Calculated band gap and mean nearest-neighbour distance for sheets that contain oxygen

This table contains 7 sheets that contain oxygen with their band gap and mean nearest-neighbour distance, calculated with rev-vdW-DF2 in VASP 6.6.1.

| crystal | form | band gap (eV) | mean nearest-neighbour distance (Å) |
|---|---|---|---|
| ZrSO | 2 layers | 0.17 | 2.2806 |
| In2O | single layer | 0.00 | 2.4440 |
| MgSnO2 | 3 layers | 1.27 | 2.0643 |
| WCl2O2 | 2 layers | 1.88 | 1.9972 |
| MgPb3O4 | 2 layers | 2.40 | 2.1311 |
| NiPO3 | single layer | 0.89 | 1.6775 |
| PbC2O4 | single layer | 3.01 | 1.4206 |

The data show a general tendency for mean nearest-neighbour distance to fall as band gap rises. MgPb3O4 and NiPO3 do not follow this tendency. The band gap of MgPb3O4 is larger (2.40 eV vs. 0.89 eV), yet its mean nearest-neighbour distance is larger than that of NiPO3 (2.1311 Å vs. 1.6775 Å).